## Calculated volume per atom and density for elemental crystals

Here are the volume per atom and density I got for 12 elemental crystals. All values were calculated in VASP with BLYP.

| crystal | volume per atom (Å³) | density (g/cm³) |
|---|---|---|
| H (I4/mmm) | 15.8 | 0.11 |
| Na (P6/mmm) | 37.7 | 1.01 |
| B (bcc) | 6.5 | 2.78 |
| Se (diamond) | 34.3 | 3.83 |
| Y (P6_3/mmc) | 33.4 | 4.42 |
| Zr (P6/mmm) | 23.9 | 6.33 |
| Cu (Pm-3n) | 13.1 | 8.03 |
| Ni (P6/mmm) | 11.6 | 8.38 |
| Mo (hcp) | 16.8 | 9.47 |
| Mo (fcc) | 16.7 | 9.52 |
| Ta (P6/mmm) | 19.4 | 15.52 |
| Pt (P6/mmm) | 16.9 | 19.11 |

- The volume per atom did not follow the density in any clear way here.
- I computed density as the mean atomic mass in u over the volume per atom in Å³, times 1.6605 to convert to g/cm³.
- In terms of density, Pt was at the top with 19.11 g/cm³ and H at the bottom with 0.11 g/cm³.